# Crystals that contain ruthenium: density of states near the Fermi level and Fermi velocity

For 7 crystals that contain ruthenium, the density of states near the Fermi level and Fermi velocity were calculated with LDA (VWN), using FLEUR. The values are given in the table below. The geometries were taken from an earlier relaxation with r2SCAN. The mean atomic mass is determined by the formula alone and does not come from the calculations.

```
crystal      structure  DOS within 0.2 eV of the Fermi level (states/eV per atom)  mean Fermi velocity (×10⁵ m/s)  mean atomic mass (u)
TiTaRu2         P4/mmm                                                       0.83                             2.9                 107.7
Pt3Ru       Cu3Au type                                                       1.53                             3.3                 171.6
TiAlRu2         P4/mmm                                                       0.63                             3.8                  69.2
TaAlRhRu          P4mm                                                       0.60                             4.3                 103.0
Al2NiRu        Heusler                                                       0.41                             4.5                  53.4
AlGaRu2        Heusler                                                       0.83                             5.0                  74.7
Al2Ru     antifluorite                                                       0.41                             7.6                  51.7
```

As a rule, the crystals with the higher mean atomic mass are those with the lower Fermi velocity. An exception is found in Pt3Ru and TiTaRu2: Pt3Ru has the higher mean atomic mass of the two (171.6 u against 107.7 u), yet its Fermi velocity is higher than that of TiTaRu2 (3.3 ×10⁵ m/s against 2.9 ×10⁵ m/s). Of the crystals listed, Al2Ru has the highest Fermi velocity, at 7.6 ×10⁵ m/s, and TiTaRu2 the lowest, at 2.9 ×10⁵ m/s.